Listed in this table are 17 crystals of three elements, together with their volume per atom and density. All values were calculated with PBEsol using SIESTA.

| crystal | structure | volume per atom (Å³) | density (g/cm³) |
|---|---|---|---|
| CaBe3O4 | P-62c | 9.78 | 2.8 |
| Cs4Ba5Na3 | Amm2 | 59.55 | 3.0 |
| LiAsF6 | R-3 | 11.79 | 3.4 |
| Si3Ge3Sn2 | Cm | 24.87 | 4.5 |
| LiNbO3 | R-3c | 10.66 | 4.6 |
| NaCuBr2 | R-3m | 21.91 | 4.7 |
| InAlSb2 | Pmc2_1 | 32.15 | 5.0 |
| SiGeSn2 | Pm | 28.10 | 5.0 |
| MgCd2Te3 | P3m1 | 34.24 | 5.1 |
| Ba2TiTe4 | I4/mmm | 35.06 | 5.6 |
| TiNbN | Pmn2_1 | 12.62 | 6.8 |
| CdHg4Te5 | I-4m2 | 35.33 | 7.3 |
| HfSO | P2_13 | 14.90 | 8.4 |
| CaPd5Se | P4/mmm | 16.76 | 9.2 |
| Zn2AuGe | F-43m | 16.12 | 10.3 |
| Nb2Ru9Mo | P4/mmm | 14.25 | 11.6 |
| TaNbBi2 | Imm2 | 22.70 | 12.7 |

The values of density lie between 2.8 g/cm³, found for CaBe3O4, and 12.7 g/cm³, found for TaNbBi2. The volume per atom and the density do not appear to be related in any systematic way here. In units of g/cm³, the density is 1.6605 times the mean atomic mass in u divided by the volume per atom in Å³. Averaged over the 4 crystals that contain niobium, the density amounts to 8.9 g/cm³. For the others, the average is 5.7 g/cm³.